Calculated outward shift of the neighbours, gap between filled and empty levels and maximum shift of a host atom for point defects in crystals that contain tantalum

For 9 point defects in crystals that contain tantalum, outward shift of the neighbours, gap between filled and empty levels and maximum shift of a host atom as calculated with PBE using VASP 6.6.1.

```
crystal	crystal structure	defect	mean outward shift of neighbours (Å)	gap between filled and empty levels (eV)	max. shift of a host atom (Å)
TaNbB2O8	I-4m2	Nb-on-Ta antisite, cell of 48 atoms	0.00	2.790	0.0
TiTaGaO6	P4_2nm	O vacancy (site 2 of 3), cell of 35 atoms	-0.13	0.989	0.8
Ta2VO6	P4_2/mnm	V vacancy, cell of 35 atoms	0.11	0.000	0.2
Y2TaNbO8	C2	O vacancy (site 4 of 4), cell of 23 atoms	-0.13	0.888	0.2
TaNb5N6	Pmm2	N vacancy (site 3 of 4), cell of 23 atoms	0.02	0.000	0.0
KLiTa2O6	Pmm2	O vacancy (next to 2 Ta), cell of 29 atoms	0.05	0.000	0.1
ScTaSi2O8	I-4m2	O vacancy (site 1 of 2), cell of 35 atoms	-0.22	1.935	0.2
Li2TaNbO6	Amm2	Nb-on-Li antisite, cell of 30 atoms	-0.07	0.330	0.3
TaNbP2	Imm2	Nb-on-Ta antisite, −2% biaxial strain in the (001) plane, cell of 36 atoms	0.00	0.000	0.0
```

On the whole, the larger the outward shift of the neighbours, the smaller the gap between filled and empty levels. The Nb-on-Ta antisite in TaNbB2O8 and the O vacancy in Y2TaNbO8 go against this. The Nb-on-Ta antisite in TaNbB2O8 has the larger outward shift of the neighbours (0.00 Å against -0.13 Å) but a larger gap between filled and empty levels (2.790 eV against 0.888 eV). The V vacancy in Ta2VO6 tops the table in outward shift of the neighbours with 0.11 Å, and the O vacancy in ScTaSi2O8 comes last with -0.22 Å.